### Calculated band gap on the k-point mesh and maximum atomic spin moment for crystals that contain lithium

The following table gives the band gap on the k-point mesh and maximum atomic spin moment of 10 crystals that contain lithium. The values are results of r2SCAN calculations carried out in VASP. Structural relaxation preceded these calculations and was done with PBE+U. A gap below 0.1 eV counts as zero. The mean atomic mass is not a calculated result. It follows directly from the chemical formula.

| crystal | structure | mean atomic mass (u) | gap on the k-point mesh (eV) | max. spin moment of an atom (μB) |
|---|---|---|---|---|
| Li14MnCoO9 | P3 | 14.2 | 2.16 | 4.31 |
| LiCoCuF6 | Cmm2 | 27.0 | 0.23 | 3.20 |
| Sr2LiCo3O6 | Fmmm | 37.9 | 0.00 | 1.40 |
| Li5VF8 | Cmmm | 17.0 | 1.08 | 1.85 |
| CaLi2VF8 | I-4 | 21.4 | 1.24 | 1.03 |
| NaLi3Mn2F12 | P-3 | 21.2 | 3.26 | 2.82 |
| Li3CoNi4O8 | C2/m | 27.7 | 0.00 | 1.53 |
| Sr2LiFe3O6 | Fmmm | 37.1 | 0.00 | 3.39 |
| Li6NiOF6 | I4/mmm | 16.5 | 2.20 | 1.63 |
| Li2Zr2MnF14 | C2/m | 27.2 | 0.00 | 2.93 |

- Li14MnCoO9 shows the largest maximum atomic spin moment in the table (4.31 μB), CaLi2VF8 the smallest (1.03 μB).
- The maximum atomic spin moment and the mean atomic mass show no evident connection here.
- Averaged over the 3 crystals that contain manganese, the maximum atomic spin moment is 3.35 μB, against 2.00 μB for the others.